Calculations with PBE in CP2K gave the mean nearest-neighbour distance and formation energy of the 9 crystals that contain molybdenum listed here.

```
crystal	mean nearest-neighbour distance (Å)	formation energy (eV/atom)
MoSi (CsCl type)	2.6426	-0.11
NbCo6Mo (P-6m2)	2.4971	-0.08
Cr3Ga2Mo3 (R32)	2.4632	-0.03
Ta2CdMo (Heusler)	2.8567	0.30
LuVMo2 (P2/m)	2.6509	0.28
TiMo2SnS8 (C2/m)	2.4469	-0.68
Sr3Mo2O7 (I4/mmm)	2.1584	-2.45
TiTaMo (Imma)	2.7417	-0.05
Cr2MoO9 (Cmmm)	1.8250	-1.40
```

Crystals with a larger mean nearest-neighbour distance tended to have a higher formation energy as well. The tendency did not hold for MoSi and Cr3Ga2Mo3. With a larger mean nearest-neighbour distance (2.6426 Å against 2.4632 Å), MoSi nevertheless had the lower formation energy of the two (-0.11 eV/atom against -0.03 eV/atom). No crystal in the table exceeded Ta2CdMo in mean nearest-neighbour distance, which came to 2.8567 Å, and none fell below Cr2MoO9, at 1.8250 Å.